Below are 11 films with (101) faces that contain silicon with their work function and density of states near the Fermi level. The values come from calculations with PBEsol, run in GPAW 26.7.0.

```
crystal,crystal structure,film,work function (eV),DOS within 0.2 eV of the Fermi level (states/eV per atom)
CoNiSi4(101),P4/mmm,12.3 Å,4.94,0.3
WMoSi4(101),P4/mmm,8.9 Å,5.03,0.5
WSi2(101),I4/mmm,5.9 Å,5.05,0.6
W2SiGe3(101),–,"12 Å, Si at the surface",5.06,0.4
Ta2Si(101),I4/mcm,7.8 Å,4.12,0.8
Co2SiSn3(101),–,"8 Å, Si at the surface",4.63,0.7
Re2Si(101),I4/mmm,11.1 Å,4.46,0.7
Pt2Si(101),I4/mmm,6.6 Å,5.03,0.2
W3Si4Ge2(101),–,"9 Å, Ge at the surface",4.90,0.4
NiRuSi4(101),P4/mmm,6.4 Å,5.07,0.4
CaCo2SiAs(101),–,"7 Å, Si at the surface",4.56,0.8
```

The work function is largest for NiRuSi4(101) (5.07 eV) and smallest for Ta2Si(101) (4.12 eV). In general, the higher the density of states near the Fermi level, the smaller the work function. Not every pair fits. For WSi2(101) the density of states near the Fermi level is 0.6 states/eV per atom, for CoNiSi4(101) it is 0.3 states/eV per atom, so WSi2(101) has the higher density of states near the Fermi level. Its work function, 5.05 eV, is still larger than that of CoNiSi4(101), 4.94 eV. Of these crystals, 4 contain tungsten. Their mean work function is 5.01 eV, against 4.69 eV for the others.